### Results for mercury-doped crystals: maximum gap near the Fermi level, distance to the site's neighbours and change in volume per atom

Each of the 16 mercury-doped crystals in the table was calculated with PBE in GPAW 26.7.0, and the table gives the resulting maximum gap near the Fermi level, distance to the site's neighbours and change in volume per atom.

```
crystal    crystal structure                      defect  max. gap near the Fermi level (eV)  mean distance to neighbours (Å)  change in volume (%)
AlGaH6                  Imma  Hg-doped, cell of 32 atoms                                0.58                           1.8926                   5.9
NaLi3H4                Pm-3m  Hg-doped, cell of 64 atoms                                2.28                           2.2137                   1.8
Al2InN3               Cmc2_1  Hg-doped, cell of 36 atoms                                1.69                           2.3176                   0.7
CsCdF3      cubic perovskite  Hg-doped, cell of 40 atoms                                2.60                           2.3321                   1.1
Ag3BO3                  R-3c  Hg-doped, cell of 28 atoms                                0.78                           2.4502                   1.1
GaAlP2                 P-4m2  Hg-doped, cell of 32 atoms                                1.44                           2.5398                   1.2
Zn2CdS3                   R3  Hg-doped, cell of 24 atoms                                1.21                           2.5581                   2.5
MgZnCdS3                P3m1  Hg-doped, cell of 36 atoms                                1.44                           2.5592                   0.2
GaInP2                  P3m1  Hg-doped, cell of 36 atoms                                0.51                           2.5721                   1.0
GaCuSeS           I2_12_12_1  Hg-doped, cell of 32 atoms                                0.26                           2.6007                   1.5
Al2AsP                  P3m1  Hg-doped, cell of 36 atoms                                1.41                           2.6059                   1.1
GaAlAs2                I-4m2  Hg-doped, cell of 32 atoms                                0.27                           2.6339                   1.3
AlAs             zinc blende  Hg-doped, cell of 54 atoms                                1.31                           2.6343                   0.8
Al2Ga3As5               Imm2  Hg-doped, cell of 30 atoms                                0.52                           2.6365                   1.3
ZnTe             zinc blende  Hg-doped, cell of 32 atoms                                0.97                           2.8350                   1.4
Li4AgCl5                R-3m  Hg-doped, cell of 30 atoms                                1.88                           2.9966                   3.8
```

In change in volume per atom, the table spans from Hg-doped MgZnCdS3, at 0.2 %, up to Hg-doped AlGaH6, at 5.9 %. Sorting the crystals by change in volume per atom does not bring any clear order into their maximum gaps near the Fermi level.